## Minimum optical phonon frequency, density, longitudinal speed of sound and Debye temperature calculated for crystals that contain silver

Calculations with PBEsol, run in GPAW, gave the minimum optical phonon frequency, density, longitudinal speed of sound and Debye temperature of 10 crystals that contain silver, which are listed in the table.

| crystal | structure | min. optical phonon at Γ (cm⁻¹) | density (g/cm³) | longitudinal speed of sound (km/s) | elastic Debye temperature (K) |
|---|---|---|---|---|---|
| KAgCl2 | P-3m1 | 67.44 | 3.701 | 3.38 | 152 |
| CaLiAlAg | F-43m | 111.82 | 3.905 | 4.10 | 234 |
| Li2Ag | P6/mmm | −87.11 | 4.272 | 3.69 | 252 |
| Cs3AgGe4 | Pmmn | 20.34 | 4.668 | 2.51 | 139 |
| Mg3Ag2Te4 | P-43m | 22.21 | 4.895 | 3.37 | 160 |
| Cs2InAgBr6 | Fm-3m | 10.94 | 4.939 | 2.96 | 155 |
| LiAg2Br3 | Cmmm | 27.16 | 5.720 | 3.26 | 174 |
| ZnInAgTe3 | Cm | 30.38 | 5.982 | 3.41 | 180 |
| Ti3Ag | Cu3Au type | 155.52 | 6.358 | 4.93 | 236 |
| CuAgSn | I4/mmm | 66.28 | 9.006 | 3.59 | 190 |

- The Debye temperature ranged from 139 K for Cs3AgGe4 to 252 K for Li2Ag, so these two crystals had the lowest and the highest Debye temperature in the set.
- On the whole, the longitudinal speed of sound was higher where the Debye temperature was higher, although the tendency was not strict.
- Comparing LiAg2Br3 with KAgCl2 went against the tendency: the Debye temperature of LiAg2Br3 was higher (174 K against 152 K), yet its longitudinal speed of sound was lower (3.26 km/s against 3.38 km/s).

Where the table showed a negative phonon frequency, this represented an imaginary mode, and the structure in question was recorded as not stable in this form.